For 10 crystals that contain oxygen I computed the effective hole mass, band gap and density with PBEsol in VASP 6.6.1, and the results are collected in the table below.

| crystal | hole mass (mₑ) | band gap (eV) | density (g/cm³) |
|---|---|---|---|
| Ca2NiMoO6 (Fm-3m) | 0.64 | 0.5 | 4.81 |
| LaSc2SbO6 (R32) | 1.62 | 1.1 | 5.76 |
| SrHfTiPbO6 (Pmmm) | 0.49 | 2.2 | 7.97 |
| ZrGe2SnO6 (Pm) | 1.17 | 2.3 | 5.47 |
| RbNbO3 (R3m) | 1.70 | 2.4 | 5.61 |
| Ga2O3 (Ia-3) | 1.82 | 2.4 | 6.20 |
| Hf2SiSnO8 (Pmmn) | 1.99 | 2.7 | 7.87 |
| Ca2GeO4 (I4/mmm) | 1.22 | 3.2 | 4.42 |
| BaSr2Si6N2O12 (P-3) | 2.09 | 4.7 | 3.89 |
| SiCO4 (P2_1) | 2.55 | 6.3 | 2.91 |

Looking at the effective hole mass, the extremes are SiCO4 at 2.55 mₑ and SrHfTiPbO6 at 0.49 mₑ. Crystals with a larger effective hole mass tend to have a larger band gap as well, though the trend is not strict. One pair that goes against the trend is Ga2O3 and Ca2GeO4. The effective hole mass is 1.82 mₑ for Ga2O3 and 1.22 mₑ for Ca2GeO4, while the band gap is 2.4 eV and 3.2 eV, so the band gap of Ga2O3 is smaller despite its larger effective hole mass. Likewise, the effective hole mass of LaSc2SbO6 is larger than that of ZrGe2SnO6 (1.62 mₑ compared with 1.17 mₑ), although its band gap (1.1 eV) is smaller than the 2.3 eV found for ZrGe2SnO6. The 3 crystals that contain silicon have a mean effective hole mass of 2.21 mₑ, against 1.24 mₑ for the rest. Keep in mind that PBEsol tends to give band gaps smaller than those measured.